optB86b-vdW calculations in VASP supplied the density, effective hole mass and effective electron mass of the 7 crystals that contain indium in the following table.

| crystal | structure | density (g/cm³) | hole mass (mₑ) | electron mass (mₑ) |
|---|---|---|---|---|
| Ga3In3WO12 | R3 | 7.060 | 4.49 | 0.27 |
| ScInN2 | R-3m | 6.463 | 0.42 | 0.71 |
| AlIn2N3 | I-4m2 | 5.972 | 0.18 | 0.08 |
| InAlN2 | P3m1 | 5.393 | 0.40 | 0.14 |
| Y2Sc5InN8 | C222 | 5.284 | 0.38 | 0.26 |
| InP | zinc blende | 4.666 | 0.10 | 0.04 |
| GaInS2 | P-6m2 | 4.283 | 0.36 | 0.16 |

The highest density belongs to Ga3In3WO12 (7.060 g/cm³) and the lowest to GaInS2 (4.283 g/cm³). Sorting the table by density shows the effective hole mass increasing for the most part. A departure from this is found for AlIn2N3 and Y2Sc5InN8. Although the density of AlIn2N3 is higher (5.972 g/cm³ versus 5.284 g/cm³), its effective hole mass is smaller (0.18 mₑ versus 0.38 mₑ).